# A data brief on gallium vacancies: maximum atomic spin moment and maximum gap near the Fermi level

We calculated the maximum atomic spin moment and maximum gap near the Fermi level of 11 gallium vacancies with PBE, using GPAW. The results are summarized in the table. The structures used here come from an earlier relaxation with PBEsol.

\begin{tabular}{lrrrr}
\hline
crystal & crystal structure & defect & max. spin moment of an atom (μB) & max. gap near the Fermi level (eV) \\
\hline
AlGa2InO6 & Cm & Ga vacancy (site 1 of 2), cell of 29 atoms & 0.3 & 1.9 \\
Ga2O3 & C2/m & Ga vacancy (4-fold site), cell of 29 atoms & 0.4 & 2.1 \\
GaCuI4 & I-4 & Ga vacancy, cell of 29 atoms & 0.1 & 1.3 \\
AlGa5N6 & Cm & Ga vacancy (site 2 of 5), cell of 35 atoms & 0.2 & 1.7 \\
Ga3AsP2 & I-4m2 & Ga vacancy (next to 4 P), cell of 29 atoms & 0.1 & 1.2 \\
AlGaO3 & Cm & Ga vacancy (4-fold site), cell of 29 atoms & 0.4 & 2.9 \\
GaAlN2 & Cm & Ga vacancy (site 1 of 3), cell of 35 atoms & 0.2 & 2.3 \\
ScGa3O6 & Cm & Ga vacancy (site 2 of 3), cell of 29 atoms & 0.4 & 2.3 \\
Al3GaO6 & R3 & Ga vacancy, cell of 39 atoms & 0.3 & 4.6 \\
AlGa2N3 & I-4m2 & Ga vacancy, cell of 29 atoms & 0.2 & 2.0 \\
InGaZnO4 & R3m & Ga vacancy, cell of 27 atoms & 0.3 & 1.5 \\
\hline
\end{tabular}

- At 4.6 eV, the maximum gap near the Fermi level of the Ga vacancy in Al3GaO6 is the largest in the set. At the other end is the Ga vacancy in Ga3AsP2, with 1.2 eV.
- On the whole, the maximum atomic spin moment and the maximum gap near the Fermi level rise together: a larger maximum atomic spin moment mostly goes with a larger maximum gap near the Fermi level.
- For the Ga vacancy in AlGa2InO6 and the Ga vacancy in GaAlN2, the relation is reversed. The maximum atomic spin moment of the Ga vacancy in AlGa2InO6 is larger (0.3 μB against 0.2 μB), but its maximum gap near the Fermi level is smaller (1.9 eV against 2.3 eV).
- A further case is the Ga vacancy in Ga2O3 compared with the Ga vacancy in Al3GaO6. Although the Ga vacancy in Ga2O3 has the larger maximum atomic spin moment (0.4 μB versus 0.3 μB), its maximum gap near the Fermi level is smaller, at 2.1 eV versus 4.6 eV.